## Comparing crystals of three elements by minimum direct gaps

Below you will find 10 crystals of three elements. Their minimum direct gaps were calculated with PBE, and Quantum ESPRESSO was the program used. The mean atomic mass in the table is not a calculated result. It follows directly from the chemical formula.

| crystal | minimum direct gap (eV) | mean atomic mass (u) |
|---|---|---|
| NbAlO4 (Imm2) | 3.742 | 30.65 |
| NaAgO (I4/mmm) | 1.394 | 48.95 |
| CaTiS3 (P4mm) | 0.716 | 36.83 |
| NaScF4 (R-3m) | 6.180 | 23.99 |
| TaNbO5 (C2/m) | 2.051 | 50.55 |
| TaNbN2 (C2) | 0.559 | 75.47 |
| Ag2GeS3 (Cmc2_1) | 0.548 | 64.09 |
| Zr3Hf2O10 (I4/mmm) | 3.520 | 52.71 |
| Na3HF2 (C2/m) | 4.271 | 18.00 |
| Zn3Ga2O6 (R3m) | 0.920 | 39.23 |

As a general pattern, the minimum direct gap tends to be smaller where the mean atomic mass is higher. Some crystals may not follow it. Looking closely, Zr3Hf2O10 and CaTiS3 do not fit the pattern. The mean atomic mass is 52.71 u for Zr3Hf2O10 and 36.83 u for CaTiS3, while the minimum direct gap is 3.520 eV for Zr3Hf2O10 and 0.716 eV for CaTiS3, so the minimum direct gap of Zr3Hf2O10 is larger.

If we average separately, the 3 crystals that contain sodium reach a mean minimum direct gap of 3.948 eV, and the rest reach 1.722 eV. Among these crystals, NaScF4 has the largest minimum direct gap (6.180 eV). The smallest value, 0.548 eV, is found for Ag2GeS3.